# Calculated effective electron mass, band gap and volume per atom of crystals of four elements

Calculations with PBE, run in CP2K 2026.2, supplied the effective electron mass, band gap and volume per atom of the 6 crystals of four elements collected in the table below.

```
crystal,electron mass (mₑ),band gap (eV),volume per atom (Å³)
Hf2SiGeO8 (Pmmm),0.3,1.4,10.90
ZrHfSn2O8 (P-1),0.4,2.2,12.90
CaTaSbO6 (F-43m),0.4,2.2,13.82
Sr3HfSnO7 (I4mm),0.4,2.5,14.96
RbScZnN2 (P-4m2),0.3,0.8,19.51
MgZn3SeS3 (R3m),0.2,1.5,21.94
```

- In most cases, the crystals with the larger band gap are also the ones with the larger effective electron mass.
- Not every crystal follows suit. Although MgZn3SeS3 exceeds RbScZnN2 in band gap, with 1.5 eV against 0.8 eV, its effective electron mass of 0.2 mₑ is smaller than that of RbScZnN2, which is 0.3 mₑ.
- Among the 3 entries that contain hafnium, the mean band gap is 2.0 eV, while for the others it is 1.5 eV.

The volumes from PBE are generally slightly larger than measured values, and the densities slightly smaller as a result.